Listed below are 10 crystals of space group R-3m that contain platinum. Their formation energy, volume per atom and density were calculated in VASP 6.6.1 with PBE.

\begin{tabular}{lrrr}
\hline
crystal & formation energy (eV/atom) & volume per atom (Å³) & density (g/cm³) \\
\hline
Cu2AgPt & -0.03 & 14.486 & 12.324 \\
Ni4Pt & 0.03 & 12.162 & 11.738 \\
Al2Cu3Pt3 & -0.42 & 14.810 & 11.631 \\
FeNi6Pt & -0.07 & 11.680 & 10.717 \\
PtPbF6 & -1.78 & 14.399 & 7.442 \\
CoPdPt2Si8 & -0.38 & 15.387 & 7.016 \\
PtPb3S8 & -0.08 & 26.265 & 5.654 \\
Zr3PtS8 & -1.16 & 22.751 & 4.411 \\
PtPbBr6 & -0.62 & 42.017 & 4.356 \\
PtPbCl6 & -0.75 & 35.087 & 3.638 \\
\hline
\end{tabular}

Where volume per atom is larger, density is mostly lower. An exception is Cu2AgPt: its volume per atom is larger than that of FeNi6Pt (14.486 Å³ against 11.680 Å³), yet its density is higher (12.324 g/cm³ against 10.717 g/cm³). Cu2AgPt takes up more volume per atom than FeNi6Pt yet is denser. The reason is the mean atomic mass, 107.51 u against 75.39 u. Mean density: 5.272 g/cm³ for the 4 crystals that contain lead, 9.639 g/cm³ for the rest. The highest density belongs to Cu2AgPt at 12.324 g/cm³, the lowest density to PtPbCl6 at 3.638 g/cm³.